**Calculated elastic constant C11 and effective hole mass of crystals of space group P-6m2 that contain selenium**

All values below come from PBE+D3(BJ) calculations in GPAW 26.7.0 and give the elastic constant C11 and effective hole mass of 9 crystals of space group P-6m2 that contain selenium.

<table>
<tr><th>crystal</th><th>C11 (GPa)</th><th>hole mass (mₑ)</th></tr>
<tr><td>MoTeSe</td><td>161</td><td>0.79</td></tr>
<tr><td>WTeSe</td><td>173</td><td>0.58</td></tr>
<tr><td>Al2SeS</td><td>102</td><td>0.51</td></tr>
<tr><td>Al2TeSe</td><td>81</td><td>0.33</td></tr>
<tr><td>Ga2SeS</td><td>101</td><td>0.30</td></tr>
<tr><td>GaSe</td><td>93</td><td>0.21</td></tr>
<tr><td>GaInSe2</td><td>76</td><td>0.16</td></tr>
<tr><td>Ga2TeSe</td><td>81</td><td>0.14</td></tr>
<tr><td>InSe</td><td>65</td><td>0.11</td></tr>
</table>

As a rule, where the effective hole mass is larger, the elastic constant C11 is higher too. Not every pair follows the rule. The effective hole mass of Al2TeSe is larger than that of GaSe, 0.33 mₑ against 0.21 mₑ, yet its elastic constant C11, 81 GPa, is lower than that of GaSe, 93 GPa. The highest elastic constant C11 belongs to WTeSe (173 GPa), the lowest to InSe (65 GPa).